**Calculated density, maximum zone-centre phonon frequency without LO shift and minimum optical phonon frequency of crystals that contain mercury**

This table contains density, maximum zone-centre phonon frequency without LO shift and minimum optical phonon frequency of 16 crystals that contain mercury, computed at the PET-OMat-S level with UPET.

```
crystal        structure  density (g/cm³)  max. phonon at Γ, no LO shift (cm⁻¹)  min. optical phonon at Γ (cm⁻¹)
Hg3TeSe2           P-3m1              9.4                                 102.8                              -72
AuHg2             P4/mmm             12.8                                 113.7                               15
Hg2BiCl              R3m              6.9                                 122.0                              -41
Hg2Bi        cubic Laves             12.4                                 129.0                              -43
HgPb2Se3            Immm              8.4                                 132.5                              -37
GdMgHgPt           F-43m             11.2                                 180.3                               42
Hg2Pb3Se2S3          R3m              8.2                                 204.8                             -114
Mn2HgGe             Pmmm             10.1                                 218.9                               68
Eu4HgSnS6          P-3m1              6.1                                 227.8                               19
Zn2HgAsP            P4mm              6.5                                 230.9                              -30
Hg2SeS                Cm              7.4                                 236.9                               22
Sr4HgSnS6          P-3m1              4.5                                 255.6                               17
ZnAl6Hg           P4/mmm              5.1                                 264.5                              -32
Ca2Hg2SeC            P-6              7.1                                 302.0                              -65
Zn2HgSeS2           P3m1              5.6                                 305.6                               34
Mg3Hg2O5            R-3m              7.8                                 518.0                              -85
```

The highest minimum optical phonon frequency in the table is found for Mn2HgGe (68 cm⁻¹), the lowest for Hg2Pb3Se2S3 (-114 cm⁻¹). Across the table, the maximum zone-centre phonon frequency without LO shift shows no clear dependence on the minimum optical phonon frequency.

As is customary, imaginary phonon frequencies are reported here with a negative sign. A structure for which they appear is not stable in the form considered.